For 6 crystals that contain arsenic, the longitudinal speed of sound, mean nearest-neighbour distance and elastic constant C13 were calculated with SevenNet-0, using SevenNet, and the results are collected in the following table.

| crystal | longitudinal speed of sound (km/s) | mean nearest-neighbour distance (Å) | C13 (GPa) |
|---|---|---|---|
| Na6BiAs (P-6m2) | 2.9 | 3.0440 | 9 |
| MnCr2As3 (P-3m1) | 4.1 | 2.5095 | 46 |
| GaB4AsP4 (R3m) | 7.1 | 2.0058 | 86 |
| Al2Ga5Sb4As3 (R3m) | 3.9 | 2.5558 | 31 |
| Sr4As2O (I4/mmm) | 3.9 | 2.7599 | 25 |
| EuZn2AsP (P3m1) | 3.8 | 2.6074 | 44 |

The mean nearest-neighbour distance is largest for Na6BiAs, at 3.0440 Å, and smallest for GaB4AsP4, at 2.0058 Å. The elastic constant C13 and the mean nearest-neighbour distance tend to move in opposite directions: where the elastic constant C13 is higher, the mean nearest-neighbour distance is usually smaller. Compare EuZn2AsP with Al2Ga5Sb4As3. The elastic constant C13 is higher for EuZn2AsP (44 GPa, against 31 GPa), while the mean nearest-neighbour distance of EuZn2AsP is larger (2.6074 Å, against 2.5558 Å).

Calculations such as these say nothing about whether each crystal can be made, and some of the crystals exist only on paper.